**Crystals of space group P2/m that contain sulfur: lattice parameter a and maximum zone-centre phonon frequency without LO shift**

Here are 6 crystals of space group P2/m that contain sulfur with their lattice parameter a and maximum zone-centre phonon frequency without LO shift. The values come from SevenNet-l3i5+D3(BJ) calculations run in SevenNet.

| crystal | a (Å) | max. phonon at Γ, no LO shift (cm⁻¹) |
|---|---|---|
| Hf3TiS8 | 8.3854 | 351.9 |
| Hf3PtS8 | 8.2483 | 340.2 |
| HfPtS4 | 5.5421 | 334.4 |
| TiPtS4 | 5.4035 | 333.2 |
| HfSnS4 | 5.7829 | 326.5 |
| PtSnS4 | 5.4196 | 315.8 |

The highest maximum zone-centre phonon frequency without LO shift belongs to Hf3TiS8 (351.9 cm⁻¹), the lowest to PtSnS4 (315.8 cm⁻¹). There is a rough trend. A larger lattice parameter a usually comes with a higher maximum zone-centre phonon frequency without LO shift. Compare HfSnS4 and HfPtS4: HfSnS4 has a lattice parameter a of 5.7829 Å and HfPtS4 one of 5.5421 Å, so HfSnS4 has the larger lattice parameter a. Its maximum zone-centre phonon frequency without LO shift is lower, though: 326.5 cm⁻¹ for HfSnS4, 334.4 cm⁻¹ for HfPtS4.